### Table of density and volume per atom, crystals of space group I4/mmm that contain tellurium

This table covers 9 crystals of space group I4/mmm that contain tellurium. The columns give density and volume per atom, calculated with PBEsol in the unnamed code. No calculation is needed for the mean atomic mass. The formula gives it.

| crystal | density (g/cm³) | volume per atom (Å³) | mean atomic mass (u) |
|---|---|---|---|
| InTe | 6.935 | 29.02 | 121.21 |
| Ge2SnTe3 | 6.468 | 27.67 | 107.80 |
| Pb8Te4SeS3 | 8.066 | 30.15 | 146.45 |
| Zr2Pb3Te7 | 7.171 | 32.75 | 141.44 |
| Pb8Te4Se3S | 8.230 | 30.73 | 152.31 |
| ZnPb2Te2Se | 7.616 | 29.58 | 135.66 |
| La3PTe2 | 6.348 | 30.64 | 117.15 |
| Eu2HgTe2Se | 7.678 | 30.23 | 139.78 |
| Bi2TeO2 | 9.647 | 19.88 | 115.51 |

Crystals with a larger volume per atom mostly have a higher mean atomic mass as well. Compare La3PTe2 and Pb8Te4SeS3. For La3PTe2, the volume per atom is 30.64 Å³, for Pb8Te4SeS3 it is 30.15 Å³. So the volume per atom of La3PTe2 is larger. But the mean atomic mass of La3PTe2, 117.15 u, is lower than that of Pb8Te4SeS3, 146.45 u. Split the table by whether the crystals contain lead. The 4 that do have a mean volume per atom of 30.80 Å³. The others have a mean of 27.49 Å³.

These calculations do not show whether all of these crystals can be made. Some exist only on paper.